Calculated mean nearest-neighbour distance, surface energy and work function of films with (100) faces

We report here the mean nearest-neighbour distance, surface energy and work function of 17 films with (100) faces, as calculated at the PBE level in GPAW.

| crystal | crystal structure | film | mean nearest-neighbour distance (Å) | surface energy (J/m²) | work function (eV) |
|---|---|---|---|---|---|
| AlSb(100) | I-4m2 | 5.5 Å | 2.903 | 0.22 | 4.131 |
| Hf2SiPb(100) | Pmn2_1 | 5.9 Å | 2.761 | 1.22 | 4.231 |
| TaAl3(100) | I4/mmm | 7.7 Å | 2.715 | 1.98 | 4.351 |
| CaGa3Si(100) | I4mm | 9.0 Å | 2.676 | 0.50 | 3.891 |
| ZrHfSi2(100) | P2_1/m | 10.6 Å | 2.623 | 1.80 | 3.623 |
| NbSiAs(100) | P4/nmm | 7.0 Å | 2.579 | 1.85 | 4.443 |
| TiTaSiGe(100) | Pmn2_1 | 3.5 Å | 2.571 | 1.70 | 4.042 |
| NbReSi4(100) | C2/m | 4.0 Å | 2.557 | 2.02 | 4.492 |
| AlGa(100) | Aem2 | 4.6 Å | 2.539 | 0.68 | 4.356 |
| TiAl4Cu(100) | P4/nmm | 6.0 Å | 2.532 | 1.09 | 4.279 |
| NiPtGe(100) | I-4m2 | 7.7 Å | 2.418 | 1.30 | 4.821 |
| NiPdGe2(100) | Pmn2_1 | 8.8 Å | 2.404 | 1.21 | 4.532 |
| TaVP2(100) | Imm2 | 6.5 Å | 2.371 | 2.59 | 4.771 |
| GaCo2As(100) | P2_1 | 9.3 Å | 2.328 | 1.59 | 4.377 |
| CoNiGe2(100) | Pmn2_1 | 6.8 Å | 2.328 | 1.61 | 4.526 |
| MnP(100) | Pnma | 7.8 Å | 2.294 | 2.44 | 4.840 |
| WMoC2(100) | Imm2 | 5.8 Å | 2.095 | 3.54 | 4.440 |

A larger mean nearest-neighbour distance is, on the whole, accompanied by a smaller work function. The comparison of NiPtGe(100) with WMoC2(100) runs counter to this trend. Although NiPtGe(100) has the larger mean nearest-neighbour distance of the two (2.418 Å against 2.095 Å), its work function is larger (4.821 eV against 4.440 eV). Of the crystals in the table, 6 contain silicon. Their mean work function is 4.120 eV, whereas the remaining crystals average 4.493 eV.